This table covers 9 crystals of space group I4_1md. Their density and volume per atom come from PBE calculations run in SIESTA. No calculation enters the mean atomic mass, which the formula alone fixes.

| crystal | density (g/cm³) | volume per atom (Å³) | mean atomic mass (u) |
|---|---|---|---|
| TiTaO4 | 7.066 | 11.47 | 48.8 |
| NaBiSO | 5.830 | 19.94 | 70.0 |
| NbAs | 7.758 | 17.96 | 83.9 |
| WAs | 12.799 | 16.79 | 129.4 |
| ZrNbCN | 7.357 | 11.86 | 52.5 |
| TiNbCN | 6.548 | 10.57 | 41.7 |
| TaAlO4 | 7.101 | 10.60 | 45.3 |
| LaAlGe | 5.535 | 23.85 | 79.5 |
| WMoN | 13.306 | 12.22 | 97.9 |

Where the volume per atom is larger, the mean atomic mass is usually higher too. Compare NaBiSO with WMoN: the volume per atom is 19.94 Å³ against 12.22 Å³, while the mean atomic mass is 70.0 u against 97.9 u, so NaBiSO has the lower mean atomic mass despite the larger volume per atom. The comparison of LaAlGe with WAs gives one more exception. Although LaAlGe has the larger volume per atom (23.85 Å³ against 16.79 Å³), its mean atomic mass is lower than that of WAs (79.5 u against 129.4 u).